### Densities of states near the Fermi level of crystals of space group Imm2

Using CP2K with PBE, we calculated the densities of states near the Fermi level for 18 crystals of space group Imm2. The table shows what came out. Note for the mean atomic mass: it comes from the formula alone, not from the calculations.

| crystal | mean atomic mass (u) | DOS within 0.2 eV of the Fermi level (states/eV per atom) |
|---|---|---|
| Si3GeSn2 | 65.7 | 0.086 |
| BaZrAu2Se4 | 117.3 | 0.198 |
| NbSi2C3 | 30.9 | 0.406 |
| W2MoSi4Ge2 | 80.1 | 0.136 |
| Hf2CoNi2Si4 | 71.7 | 0.666 |
| Hf2TiCN2 | 74.1 | 0.322 |
| TaVN2 | 65.0 | 0.091 |
| GaSn | 94.2 | 0.488 |
| WSi2C3 | 46.0 | 0.471 |
| NbSi2Ge2C | 51.1 | 0.387 |
| Ga2SbAsP2 | 66.3 | 0.156 |
| LiYAlSi2 | 35.8 | 0.454 |
| Ga3AsN2 | 52.0 | 0.048 |
| LiRh3 | 78.9 | 0.905 |
| SrGa2In2 | 91.3 | 0.309 |
| AlInSbAs3 | 81.4 | 0.285 |
| CaZrSi2Pb2 | 100.3 | 0.586 |
| Ca2MgZnPd | 55.3 | 0.597 |

The highest density of states near the Fermi level belongs to LiRh3 (0.905 states/eV per atom). The lowest density of states near the Fermi level belongs to Ga3AsN2 (0.048 states/eV per atom). For these crystals, the mean atomic mass and the density of states near the Fermi level seem to vary independently of each other. A similar mean atomic mass does not mean a similar density of states near the Fermi level: W2MoSi4Ge2 has 80.1 u and LiRh3 has 78.9 u, but their densities of states near the Fermi level are 0.136 states/eV per atom and 0.905 states/eV per atom.